Crystals that contain oxygen: effective electron mass and band gap

This brief covers 13 crystals that contain oxygen. Their effective electron mass and band gap, as listed in the table, were calculated with PBE in GPAW.

| crystal | structure | electron mass (mₑ) | band gap (eV) |
|---|---|---|---|
| YTaNbAlO8 | P2 | 3.91 | 3.378 |
| Ca3ZnO4 | Pm-3m | 0.19 | 1.035 |
| ScAlCu2O4 | P2/m | 0.70 | 1.928 |
| ZrTi3O8 | P1 | 0.75 | 2.341 |
| AlFeO3 | R3c | 3.91 | 0.374 |
| Zr3GeO8 | Immm | 0.66 | 2.069 |
| SiSbAsO7 | P6_3 | 0.50 | 2.152 |
| Co2PbAs2H2O10 | C2/m | 1.13 | 0.404 |
| KLaSn2O6 | P4/mmm | 0.20 | 1.173 |
| ScGa2InO6 | Cm | 0.29 | 2.215 |
| SnSiO4 | P-6m2 | 0.53 | 2.602 |
| BiFeO3 | R3m | 1.97 | 0.777 |
| GeO2 | I-4m2 | 0.54 | 3.421 |

No clear relation between effective electron mass and band gap is evident in this table. In terms of band gap, GeO2 (3.421 eV) and AlFeO3 (0.374 eV) mark the two ends of the range. It should be borne in mind that such calculations do not show whether every crystal listed can be synthesised. Some are known only as computed structures.